Crystals that contain sulfur: calculated effective electron mass and minimum direct gap

The effective electron mass and minimum direct gap of 14 crystals that contain sulfur are listed below. They were computed with GPAW, using TASK. The crystal structures had been relaxed with PBEsol before these calculations. The mean atomic mass follows directly from the formula. No calculation is needed for it.

```
crystal            electron mass (mₑ)  mean atomic mass (u)  minimum direct gap (eV)
AgHS (Pmc2_1)                    0.33                  47.0                      2.5
CsLaS2 (R-3m)                    0.67                  84.0                      4.0
NaHS (Pmc2_1)                    0.63                  18.7                      5.5
Ga2CdS4 (I-4)                    0.29                  54.3                      3.8
Cu2HgSiTe3S (Cm)                 0.18                  96.3                      0.7
Au2HgSiTe3S (Cm)                 0.26                 129.7                      0.8
KLaS2 (R-3m)                     0.80                  60.5                      4.2
BeCd2SeS2 (Imm2)                 0.24                  62.8                      3.1
Zn4TeS3 (Cm)                     0.25                  60.7                      2.3
ZnHgS2 (P3m1)                    0.17                  82.5                      1.7
Cd6TeSe3S2 (P31m)                0.17                  91.9                      2.3
MgZn2S3 (P3m1)                   0.26                  41.9                      4.1
KInS2 (R-3m)                     0.51                  54.5                      3.6
RbLaS2 (R-3m)                    0.79                  72.1                      4.2
```

Along KLaS2 0.80 mₑ, RbLaS2 0.79 mₑ, CsLaS2 0.67 mₑ, one element is replaced by the next one down its group. Each step lowers the effective electron mass. The table shows a link between the two properties. A larger effective electron mass mostly comes with a larger minimum direct gap. Compare KInS2 with MgZn2S3. The effective electron mass is larger for KInS2 (0.51 mₑ) than for MgZn2S3 (0.26 mₑ). Still, the minimum direct gap of KInS2 is smaller, at 3.6 eV against 4.1 eV. The mean effective electron mass is 0.75 mₑ for the 3 crystals that contain lanthanum. It is 0.30 mₑ for the remaining crystals.